**Crystals that contain ruthenium compared by Fermi velocity and mean nearest-neighbour distance**

For this exercise we calculated the Fermi velocity and mean nearest-neighbour distance of 14 crystals that contain ruthenium with LDA, using VASP, and collected the results in the table. The mean atomic mass in the table is not a result of the calculations. It follows from the formula alone.

| crystal | structure | mean atomic mass (u) | mean Fermi velocity (×10⁵ m/s) | mean nearest-neighbour distance (Å) |
|---|---|---|---|---|
| NbPtIrRu | P4mm | 145.3 | 4.1 | 2.654 |
| NiIrRu2 | P3m1 | 113.3 | 4.1 | 2.545 |
| AgRu | P4/mmm | 104.5 | 3.9 | 2.597 |
| TaAlAgRu | F-43m | 104.2 | 2.6 | 2.702 |
| TaAlRu2 | P4/mmm | 102.5 | 5.1 | 2.631 |
| Nb3Ru | Fm-3m | 94.9 | 5.4 | 2.746 |
| Ru3Ge | Cu3Au type | 94.0 | 2.6 | 2.666 |
| TaAlCoRu | P4mm | 92.0 | 3.0 | 2.570 |
| NiRu2 | P-3m1 | 86.9 | 3.7 | 2.569 |
| VRu | CsCl type | 76.0 | 3.2 | 2.556 |
| ScRu | CsCl type | 73.0 | 5.5 | 2.719 |
| RuSi | rock salt | 64.6 | 3.6 | 2.412 |
| AlRu | R-3m | 64.0 | 4.5 | 2.543 |
| Al2NiRu | Heusler | 53.4 | 4.6 | 2.511 |

We looked for a link between the Fermi velocity and the mean atomic mass in this table and found none that is clear.